We used the unnamed code with PBEsol to calculate the electron–phonon coupling constant, formation energy and longitudinal speed of sound of 11 crystals that contain tungsten. The table shows the values.

| crystal | electron–phonon coupling λ | formation energy (eV/atom) | longitudinal speed of sound (km/s) |
|---|---|---|---|
| Ta3W5 (Im-3m) | 0.19 | -0.103 | 4.8 |
| TiTaAlW (P4mm) | 0.45 | -0.222 | 5.0 |
| CuIr2W (P4/mmm) | 0.54 | -0.108 | 5.0 |
| AgIrWMo (Pmm2) | 0.59 | 0.166 | 5.3 |
| PtIrWMo (Pmm2) | 0.30 | -0.336 | 5.6 |
| TaWMo2As4 (Pmm2) | 0.31 | -0.270 | 5.7 |
| TiWC (I-4m2) | 0.39 | -0.424 | 5.9 |
| NbWC (Pmn2_1) | 0.43 | -0.377 | 6.5 |
| V3Ga2WC2 (P3m1) | 0.30 | -0.467 | 6.6 |
| NbWSi2Ge2 (Cmmm) | 0.22 | -0.347 | 6.6 |
| WSi2 (I4/mmm) | 0.08 | -0.450 | 7.1 |

At 7.1 km/s, the longitudinal speed of sound of WSi2 is the highest in the set. The longitudinal speed of sound of Ta3W5 is the lowest, at 4.8 km/s. The formation energy tends to be lower in crystals whose longitudinal speed of sound is higher. An exception is NbWSi2Ge2. Its longitudinal speed of sound is higher than that of TiWC (6.6 km/s against 5.9 km/s), but its formation energy is higher: -0.347 eV/atom against -0.424 eV/atom. Crystals that contain tantalum (3 of them) have a mean longitudinal speed of sound of 5.2 km/s, compared with 6.1 km/s for the others.